The table lists the mean nearest-neighbour distance, formation energy and Young's modulus of 11 crystals that contain carbon, calculated with PET-OMat-S in UPET.

\begin{tabular}{lrrrr}
\hline
crystal & structure & mean nearest-neighbour distance (Å) & formation energy (eV/atom) & Young's modulus (GPa) \\
\hline
Ge2Sn3C & I-4m2 & 2.4879 & 0.45 & 79.62 \\
HfAlWC & P-6m2 & 2.3546 & -0.42 & 257.57 \\
Zr3C2N & P-31m & 2.3311 & -1.08 & 346.05 \\
TaNb2C3 & P-6m2 & 2.2745 & -0.17 & 254.15 \\
TaNbC2 & P4/mmm & 2.2450 & -0.58 & 423.31 \\
Ta2NbC3 & I4/mmm & 2.2287 & -0.60 & 441.28 \\
Zr2W2C3 & R3m & 2.1959 & -0.49 & 268.99 \\
Hf2Ti2CrC5 & R-3m & 2.1899 & -0.66 & 373.24 \\
Si3Pb5C4 & Pm & 2.0875 & 0.83 & 38.05 \\
ZrMnC & I-4m2 & 2.0859 & -0.15 & 174.70 \\
MoCS & Cmc2\_1 & 1.9022 & 0.33 & 332.57 \\
\hline
\end{tabular}

Si3Pb5C4 has the highest formation energy (0.83 eV/atom), while Zr3C2N has the lowest formation energy (−1.08 eV/atom). As a tendency, a higher Young's modulus goes with a lower formation energy. For TaNbC2 and Zr3C2N the order is different: TaNbC2 has the higher Young's modulus (423.31 GPa versus 346.05 GPa), while its formation energy (−0.58 eV/atom) is higher than that of Zr3C2N (−1.08 eV/atom).